Computed density of states near the Fermi level, mean nearest-neighbour distance and Fermi velocity across crystals that contain indium

Using VASP 6.6.1 with PBEsol, we computed the density of states near the Fermi level, mean nearest-neighbour distance and Fermi velocity for a set of 9 crystals that contain indium, listed in the table that follows.

| crystal | structure | DOS within 0.2 eV of the Fermi level (states/eV per atom) | mean nearest-neighbour distance (Å) | mean Fermi velocity (×10⁵ m/s) |
|---|---|---|---|---|
| InCuAg | Imm2 | 0.245 | 2.7149 | 11.963 |
| In2Pd | I4/mmm | 0.235 | 2.8526 | 11.388 |
| InCdGe | half-Heusler | 0.579 | 2.8777 | 8.514 |
| MgInGe | half-Heusler | 0.605 | 2.8535 | 8.091 |
| InBAsN | Pmm2 | 0.278 | 1.8950 | 6.536 |
| Hf2InC | R3m | 0.245 | 2.4630 | 6.207 |
| In2NiAu | P3m1 | 0.501 | 2.6416 | 5.585 |
| InC | wurtzite | 0.649 | 2.1872 | 4.987 |
| Ca2InAg | Amm2 | 0.797 | 3.0416 | 3.899 |

Crystals with a higher Fermi velocity mostly have a lower density of states near the Fermi level, though the trend is not strict. Compare InCdGe with Hf2InC: the Fermi velocity is higher for InCdGe (8.514 ×10⁵ m/s against 6.207 ×10⁵ m/s), while the density of states near the Fermi level is higher (0.579 states/eV per atom against 0.245 states/eV per atom). The highest density of states near the Fermi level belongs to Ca2InAg and the lowest density of states near the Fermi level to In2Pd, with 0.797 states/eV per atom and 0.235 states/eV per atom respectively.